For 15 crystals of four elements, the net spin moments per atom were calculated with LDA using SIESTA 5.4.2. The results are collected in the following table. The geometries were taken from an earlier relaxation carried out with rev-vdW-DF2. The mean atomic mass is obtained from the composition and does not depend on the calculations.

```
crystal      structure  mean atomic mass (u)  net moment per atom (μB)
MnBePCl             Cm                  32.6                     0.001
Ti2Si3Sn2C3        R3m                  45.3                     0.050
TiSi2SnC2         P3m1                  41.1                     0.028
VPtSnSe6          P3m1                  93.2                     0.138
Mn2Ge2TeSe3         Pm                  77.5                     1.194
MnNiI2Cl2           Cm                  73.1                     1.143
NbFeSn2O6         Pmm2                  48.2                     0.500
CrCoS2Br2         Pmm2                  55.8                     0.488
MnBeSbCl            Cm                  55.3                     0.002
TiVSe3S           P3m1                  61.3                     0.151
FeWSeS3           P3m1                  69.1                     0.284
VMoSe2S2          P3m1                  61.5                     0.116
Mn2CN2O2          C2/m                  26.0                     0.000
VCrAs2Cl2        P-6m2                  53.9                     0.063
Mn2As2CO2         C2/m                  43.4                     0.000
```

A larger net spin moment per atom mostly goes together with a higher mean atomic mass in this table. The tendency does not hold for NbFeSn2O6 and VMoSe2S2: with 0.500 μB the net spin moment per atom of NbFeSn2O6 is larger than the 0.116 μB of VMoSe2S2, while the mean atomic mass of NbFeSn2O6, 48.2 u, is lower than that of VMoSe2S2, 61.5 u. For the 4 crystals that contain carbon, the net spin moment per atom averages 0.019 μB. The corresponding figure for the other crystals is 0.371 μB.